Using tblite, GFN1-xTB calculations were carried out for 10 point defects in crystals that contain indium. The table holds their calculated distance to the site's neighbours and change in volume per atom.

```
crystal,crystal structure,defect,mean distance to neighbours (Å),change in volume (%)
Ga3InP4,R3m,"Si-doped, +3% biaxial strain in the (0001) plane, cell of 32 atoms",2.292,-0.1
Al2InAsP2,P3m1,"Mg-doped, cell of 24 atoms",2.483,-0.9
Ga5In2P7,R3m,20% Zn,2.502,1.6
Al4InAs2P3,Imm2,"Zn-doped, cell of 30 atoms",2.585,1.0
Ga3InAs4,P3m1,"Sb-doped, cell of 48 atoms",2.640,0.8
GaIn2As2P,P3m1,"Pb-doped, cell of 24 atoms",2.693,2.0
Ga3In2As5,R3m,"Pb-doped, cell of 30 atoms",2.743,1.8
InMo6Se8,R-3,"Br-doped, cell of 30 atoms",2.757,1.6
InP,wurtzite,25% Sb,2.783,5.8
In5As4P,I-4,8.33% Te,2.853,2.5
```

InP with 25% Sb had the largest change in volume per atom, at 5.8 %, and Mg-doped Al2InAsP2 the smallest, at -0.9 %. Where the distance to the site's neighbours was larger, the change in volume per atom was usually larger too. Sb-doped Ga3InAs4 (distance to the site's neighbours 2.640 Å, change in volume per atom 0.8 %) and Ga5In2P7 with 20% Zn (distance to the site's neighbours 2.502 Å, change in volume per atom 1.6 %) did not fit: the crystal with the larger distance to the site's neighbours had the smaller change in volume per atom.